This table collects calculated ionisation energy and electron affinity for 10 films with (110) faces, obtained with PBE in Quantum ESPRESSO 7.5.

\begin{tabular}{lrrrr}
\hline
crystal & crystal structure & film & ionisation energy (eV) & electron affinity (eV) \\
\hline
B2SbN(110) & – & 8 Å, N at the surface & 5.40 & 5.38 \\
BP(110) & – & 10 Å, P at the surface & 5.58 & 5.08 \\
B3AsP2(110) & – & 10 Å, As at the surface & 5.23 & 4.69 \\
HgTe(110) & zinc blende & 9.4 Å & 4.98 & 4.33 \\
BN(110) & zinc blende & 10.3 Å & 6.63 & 4.15 \\
GaSb(110) & zinc blende & 13.2 Å & 4.48 & 4.08 \\
SiC(110) & zinc blende & 15.5 Å, H-capped & 5.06 & 3.36 \\
YScN2(110) & P4/mmm & 11.8 Å & 3.21 & 3.11 \\
MgO(110) & zinc blende & 4.9 Å & 5.21 & 2.74 \\
CsH(110) & CsCl type & 16.3 Å & 2.87 & 0.77 \\
\hline
\end{tabular}

Where the ionisation energy is higher, the electron affinity is usually larger too. MgO(110) has a higher ionisation energy than GaSb(110) (5.21 eV against 4.48 eV), yet its electron affinity is smaller: 2.74 eV against 4.08 eV.

Of all entries, B2SbN(110) has the largest electron affinity, 5.38 eV, and CsH(110) the smallest, 0.77 eV. In ionisation energy, B3AsP2(110) and MgO(110) are close, at 5.23 eV and 5.21 eV, yet in electron affinity they are well apart, at 4.69 eV and 2.74 eV.